This table brings together 11 crystals that contain bromine and reports their band gaps, which we compute with PBE in ABINIT. The structures we use had previously been relaxed with a different method, PBEsol. Unlike the other columns, the mean atomic mass needs no calculation, since the formula fixes it.

| crystal | band gap (eV) | mean atomic mass (u) |
|---|---|---|
| Cs2InAgBr5Cl (I4mm) | 0.2 | 92.3 |
| LiAg2BrCl2 (P3m1) | 1.8 | 62.2 |
| CuAgBr2 (P-4m2) | 0.4 | 82.8 |
| Y2Br3Cl3 (Pm) | 3.3 | 65.5 |
| Cs2IBrO6 (Cm) | 3.1 | 56.9 |
| RbK5Br6 (C2/m) | 4.5 | 63.4 |
| Rb4TiPtBr12 (P-3m1) | 1.3 | 85.8 |
| ZnSnBr6 (R-3) | 0.9 | 82.9 |
| Cs2InAgBrCl5 (I4mm) | 0.7 | 74.6 |
| CsSnI2Br (P4/mmm) | 0.2 | 117.1 |
| La2Br3Cl3 (Pm) | 3.5 | 78.0 |

Crystals with a higher mean atomic mass tend to have a smaller band gap. Compare La2Br3Cl3 with LiAg2BrCl2: the mean atomic mass of La2Br3Cl3, 78.0 u, exceeds that of LiAg2BrCl2, 62.2 u, yet the band gap of La2Br3Cl3, 3.5 eV, is larger than the 1.8 eV of LiAg2BrCl2.